## Table of band gap, volume per atom and density for crystals of space group I4_1/amd that contain sulfur

I calculated band gap, volume per atom and density for 6 crystals of space group I4_1/amd that contain sulfur with PBE, using VASP. The results are collected in the table below.

```
crystal,band gap (eV),volume per atom (Å³),density (g/cm³)
AgReS4,1.3,26.675,4.4
HfS2,0.7,23.863,5.6
NaReS4,0.4,29.153,3.2
ZrS2,0.4,24.274,3.5
PdS2,0.0,22.030,4.3
CsReS4,1.2,36.541,3.4
```

The density and the volume per atom tend to move in opposite directions: a higher density usually comes with a smaller volume per atom. This does not hold for AgReS4 and ZrS2. Although AgReS4 has the higher density (4.4 g/cm³ against 3.5 g/cm³), its volume per atom of 26.675 Å³ is larger than that of ZrS2, 24.274 Å³. Why is AgReS4 denser than ZrS2 when its volume per atom is larger? Its atoms are heavier on average, at 70 u compared with 52 u, and density is mean atomic mass over volume per atom. The largest value of density in this set, 5.6 g/cm³, is that of HfS2. The smallest, 3.2 g/cm³, is that of NaReS4. Among the entries, 3 crystals contain rhenium. Their mean density comes to 3.7 g/cm³, while the remaining crystals give 4.5 g/cm³.